A table of volume per atom, minimum direct gap, density and effective electron mass for crystals that contain bismuth

Each row of the table is one of 9 crystals that contain bismuth, and the columns give the volume per atom, minimum direct gap, density and effective electron mass. These numbers were not measured but calculated, with PBE in GPAW 26.7.0.

| crystal | structure | volume per atom (Å³) | minimum direct gap (eV) | density (g/cm³) | electron mass (mₑ) |
|---|---|---|---|---|---|
| NaBiTeSe | R3m | 30.52 | 1.33 | 6.0 | 0.1 |
| NaBiI2F2 | P4mm | 27.16 | 1.55 | 5.3 | 0.3 |
| CdBi2S4 | I-42d | 27.04 | 1.34 | 5.8 | 0.2 |
| LaScBi2O6 | R3 | 16.01 | 3.15 | 7.2 | 0.9 |
| CaSnBi2O6 | R-3 | 15.57 | 2.85 | 7.2 | 0.6 |
| ScPb2BiO6 | Imm2 | 15.08 | 1.62 | 8.4 | 0.7 |
| ScBiO3 | R3c | 14.09 | 3.23 | 7.1 | 0.7 |
| BiF3 | Fm-3m | 12.08 | 4.10 | 9.1 | 0.6 |
| LaAl2BiO6 | P4/mmm | 11.05 | 3.12 | 7.5 | 0.4 |

As a rule, crystals with a larger minimum direct gap have a smaller volume per atom, though the rule does not hold in every case. We can see an exception when we compare LaScBi2O6 with ScPb2BiO6. LaScBi2O6 has the larger minimum direct gap (3.15 eV against 1.62 eV), and yet its volume per atom of 16.01 Å³ is larger than the 15.08 Å³ of ScPb2BiO6. Of all the crystals in the table, BiF3 has the largest minimum direct gap, at 4.10 eV, and NaBiTeSe has the smallest minimum direct gap, at 1.33 eV.